Table of band gap and electron affinity, calculated with r2SCAN in VASP, covering 12 films that contain nitrogen. These calculations use geometries relaxed earlier with PBEsol.

```
crystal             crystal structure                     film  band gap (eV)  electron affinity (eV)
TaNO(001)                        C2/m                   12.8 Å           1.97                    4.29
Y2AlGaN4(010)                      Cm                    3.5 Å           2.06                    1.78
AlGaInN3(100)                    C2/m                    7.5 Å           0.18                    6.34
MgSiN2(11-20)                    P3m1                    9.3 Å           2.15                    2.70
NaPN2(110)                      I-42d                    8.8 Å           3.37                    2.09
Sc4AlN5(110)                   I4/mmm                    8.8 Å           0.78                    2.89
Al3In2B5N10(11-20)                  –   7 Å, In at the surface           0.93                    3.18
Si3N4(0001)                         –    7 Å, N at the surface           2.36                    3.64
La2Si3N4O3(100)               P-42_1m                    3.9 Å           3.17                    1.49
Sc3AlN4(100)                   I4/mmm                    6.6 Å           0.99                    2.74
AlBN2(11-20)                     P3m1                    8.6 Å           3.13                    2.17
CdGeN2(010)                         –  14 Å, Cd at the surface           1.37                    4.63
```

Where the band gap is larger, the electron affinity tends to be smaller. Against the trend, TaNO(001) has an electron affinity of 4.29 eV, larger than the 2.89 eV of Sc4AlN5(110), even though its band gap of 1.97 eV is larger than the 0.78 eV of Sc4AlN5(110). For the 6 entries that contain aluminium, the mean band gap comes to 1.34 eV, against 2.40 eV for the others.